## Crystals of three elements: band gaps

I calculated the band gaps of 10 crystals of three elements with B3LYP, using Quantum ESPRESSO 7.5, and put the results in the table below. The crystal structures come from a prior r2SCAN relaxation. The mean atomic mass column comes straight from the chemical formula, not from the calculations.

| crystal | structure | mean atomic mass (u) | band gap (eV) |
|---|---|---|---|
| MgHCl | P6_3/mmc | 20 | 4.72 |
| CaTiO3 | cubic perovskite | 27 | 3.74 |
| HfSiC2 | P6_3mc | 58 | 2.22 |
| Cs4HgP2 | R-3m | 113 | 1.76 |
| TiSiC2 | P6_3mc | 25 | 2.10 |
| Na4HgP2 | R-3m | 51 | 2.08 |
| K4HgP2 | R-3m | 60 | 2.05 |
| CsAuBr3 | I4/mmm | 114 | 1.41 |
| KCrS2 | R-3m | 39 | 2.78 |
| Sc3AlN4 | P-43m | 27 | 4.10 |

MgHCl has the largest band gap in the table at 4.72 eV, and CsAuBr3 has the smallest band gap at 1.41 eV. I see a tendency for a higher mean atomic mass to come with a smaller band gap, with a few entries that don't follow it. It doesn't hold for every pair. For KCrS2 I get a mean atomic mass of 39 u and a band gap of 2.78 eV, for TiSiC2 a mean atomic mass of 25 u and a band gap of 2.10 eV, so KCrS2 has the higher mean atomic mass but its band gap is larger. The 3 crystals that contain phosphorus have a mean band gap of 1.96 eV, the others one of 3.01 eV.